Computed values of minimum optical phonon frequency, mean nearest-neighbour distance and maximum zone-centre phonon frequency without LO shift for crystals that contain aluminium

Calculations with PBE in VASP were carried out for 7 crystals that contain aluminium. The table gives the resulting minimum optical phonon frequency, mean nearest-neighbour distance and maximum zone-centre phonon frequency without LO shift. The column for mean atomic mass requires no calculation of the kind described above. It is determined by the formula.

| crystal | structure | min. optical phonon at Γ (cm⁻¹) | mean atomic mass (u) | mean nearest-neighbour distance (Å) | max. phonon at Γ, no LO shift (cm⁻¹) |
|---|---|---|---|---|---|
| Mg2AlTl | F-43m | 100.4 | 70.0 | 3.105 | 196.00 |
| TiAlCu | P3m1 | 82.7 | 46.1 | 2.691 | 285.82 |
| MgAl2As2 | R-3m | 80.9 | 45.6 | 2.584 | 409.76 |
| AlGaAg2Se4 | I-4 | 27.6 | 78.5 | 2.492 | 329.39 |
| AlIn3Sb3As | R3m | 39.9 | 101.5 | 2.678 | 287.35 |
| Al2SeO2 | I4/mmm | -103.6 | 33.0 | 2.144 | 702.05 |
| LaYAl2O6 | R32 | -84.0 | 37.8 | 2.003 | 727.55 |

The mean nearest-neighbour distance ranges from 2.003 Å for LaYAl2O6 to 3.105 Å for Mg2AlTl. In most cases, a crystal with a higher maximum zone-centre phonon frequency without LO shift has a smaller mean nearest-neighbour distance. Comparing MgAl2As2 with AlGaAg2Se4 gives a counterexample. The maximum zone-centre phonon frequency without LO shift is higher for MgAl2As2 (409.76 cm⁻¹ against 329.39 cm⁻¹), while the mean nearest-neighbour distance is larger (2.584 Å against 2.492 Å). Negative values in the phonon table denote imaginary frequencies. Their presence indicates that the structure is not stable in this form. These results do not indicate whether every crystal listed can be prepared, and some are purely hypothetical.